This table holds substitution energy and distance to the site's neighbours for 6 palladium-doped crystals. The calculations used r2SCAN+D3(BJ)-ATM as implemented in the unnamed plane-wave code.

\begin{tabular}{lrrrr}
\hline
crystal & crystal structure & defect & substitution energy (eV) & mean distance to neighbours (Å) \\
\hline
AuSn & NiAs type & Pd-doped, cell of 32 atoms & -0.777 & 2.7824 \\
MgCu2GeTe4 & I-42m & Pd-doped, cell of 32 atoms & 0.314 & 2.6184 \\
ZnS & zinc blende & Pd-doped, cell of 32 atoms & 2.973 & 2.3921 \\
RuO2 & P4\_2/mnm & Pd-doped, cell of 24 atoms & 1.819 & 2.0344 \\
TiO2 & I4\_1/amd & Pd-doped, cell of 30 atoms & 9.675 & 1.9787 \\
SrTiO3 & I4/mcm & Pd-doped, cell of 40 atoms & 9.117 & 1.9783 \\
\hline
\end{tabular}

A higher substitution energy tends to go with a smaller distance to the site's neighbours. The trend fails for Pd-doped ZnS and Pd-doped RuO2. Pd-doped ZnS has the higher substitution energy of the two, 2.973 eV against 1.819 eV. Still, its distance to the site's neighbours is larger, at 2.3921 Å against 2.0344 Å.

In distance to the site's neighbours, Pd-doped SrTiO3 sits at the bottom with 1.9783 Å. Pd-doped AuSn sits at the top with 2.7824 Å. Crystals that contain oxygen (3 of them) average 1.9971 Å in distance to the site's neighbours, the rest 2.5976 Å. All defects are neutral, and their energies refer to exchange of atoms with the pure elements.